VASP calculations at the LAK level gave the density and lattice parameter a of the 10 crystals of space group P2_13 listed here. No calculation enters the mean atomic mass, which follows from the formula.

```
crystal  density (g/cm³)  a (Å)  mean atomic mass (u)
FeSi                6.39  4.436                    42
CoSi                6.73  4.413                    44
VGe                 7.04  4.886                    62
RuSi                8.03  4.746                    65
CoGe                8.77  4.636                    66
NbGe                7.87  5.189                    83
MoGe                8.84  5.023                    84
IrSi               13.60  4.757                   110
AlPt               12.51  4.904                   111
TaGe               12.26  5.159                   127
```

The lattice parameter a is largest for NbGe (5.189 Å) and smallest for CoSi (4.413 Å). As a rule, a higher mean atomic mass goes with a larger lattice parameter a in this table. One exception: AlPt has a higher mean atomic mass than NbGe (111 u against 83 u), while its lattice parameter a is smaller (4.904 Å against 5.189 Å). CoGe and VGe also deviate. The mean atomic mass of CoGe is higher (66 u against 62 u), but its lattice parameter a, 4.636 Å, is smaller than the 4.886 Å of VGe.